Below are 17 iodine-doped crystals. Their maximum gap near the Fermi level and substitution energy were calculated using PBE+D3(BJ) as implemented in VASP.

```json
[
  {"crystal": "Bi3Te2S", "crystal structure": "P-3m1", "defect": "I-doped, cell of 36 atoms", "max. gap near the Fermi level (eV)": 0.20, "substitution energy (eV)": 0.06},
  {"crystal": "WTeSe", "crystal structure": "P-6m2", "defect": "I-doped, cell of 24 atoms", "max. gap near the Fermi level (eV)": 0.43, "substitution energy (eV)": 1.59},
  {"crystal": "MoS2", "crystal structure": "P6_3/mmc", "defect": "I-doped, +1% biaxial strain in the (0001) plane, cell of 24 atoms", "max. gap near the Fermi level (eV)": 0.41, "substitution energy (eV)": 1.87},
  {"crystal": "SnS2", "crystal structure": "CdI2 type", "defect": "I-doped, +1.6% biaxial strain in the (0001) plane, cell of 27 atoms", "max. gap near the Fermi level (eV)": 1.23, "substitution energy (eV)": 0.43},
  {"crystal": "CuBiSCl2", "crystal structure": "Cmcm", "defect": "I-doped, cell of 30 atoms", "max. gap near the Fermi level (eV)": 0.46, "substitution energy (eV)": 1.03},
  {"crystal": "WMoSe2S2", "crystal structure": "P3m1", "defect": "I-doped, cell of 24 atoms", "max. gap near the Fermi level (eV)": 0.36, "substitution energy (eV)": 1.48},
  {"crystal": "Sb2S3", "crystal structure": "R-3m", "defect": "I-doped, cell of 35 atoms", "max. gap near the Fermi level (eV)": 0.36, "substitution energy (eV)": 0.38},
  {"crystal": "W4TeSe7", "crystal structure": "P3m1", "defect": "I-doped, cell of 48 atoms", "max. gap near the Fermi level (eV)": 0.30, "substitution energy (eV)": 1.76},
  {"crystal": "Zr2SeS3", "crystal structure": "P3m1", "defect": "I-doped, cell of 24 atoms", "max. gap near the Fermi level (eV)": 0.24, "substitution energy (eV)": 0.54},
  {"crystal": "WMoSe4", "crystal structure": "Pmma", "defect": "I-doped, cell of 24 atoms", "max. gap near the Fermi level (eV)": 0.52, "substitution energy (eV)": 1.46},
  {"crystal": "W4SeS7", "crystal structure": "P3m1", "defect": "I-doped, cell of 48 atoms", "max. gap near the Fermi level (eV)": 0.25, "substitution energy (eV)": 2.37},
  {"crystal": "W4Te3Se5", "crystal structure": "P3m1", "defect": "I-doped, cell of 36 atoms", "max. gap near the Fermi level (eV)": 0.51, "substitution energy (eV)": 0.89},
  {"crystal": "WSe2", "crystal structure": "P6_3/mmc", "defect": "I-doped, cell of 24 atoms", "max. gap near the Fermi level (eV)": 0.60, "substitution energy (eV)": 1.70},
  {"crystal": "Ga2SeS", "crystal structure": "P-6m2", "defect": "I-doped, cell of 32 atoms", "max. gap near the Fermi level (eV)": 0.51, "substitution energy (eV)": 1.53},
  {"crystal": "HfTiCl8", "crystal structure": "P2", "defect": "I-doped, cell of 30 atoms", "max. gap near the Fermi level (eV)": 1.73, "substitution energy (eV)": 0.93},
  {"crystal": "WMoTe2Se2", "crystal structure": "P3m1", "defect": "I-doped, cell of 24 atoms", "max. gap near the Fermi level (eV)": 0.45, "substitution energy (eV)": 1.37},
  {"crystal": "W3MoTe2Se6", "crystal structure": "Pmm2", "defect": "I-doped, cell of 24 atoms", "max. gap near the Fermi level (eV)": 0.58, "substitution energy (eV)": 0.72}
]
```

Across these crystals, the maximum gap near the Fermi level shows no clear trend with the substitution energy. Of these crystals, I-doped HfTiCl8 has the largest maximum gap near the Fermi level, at 1.73 eV, whilst I-doped Bi3Te2S has the smallest maximum gap near the Fermi level, at 0.20 eV. All defects are neutral, with energies given for atoms exchanged with the pure elements.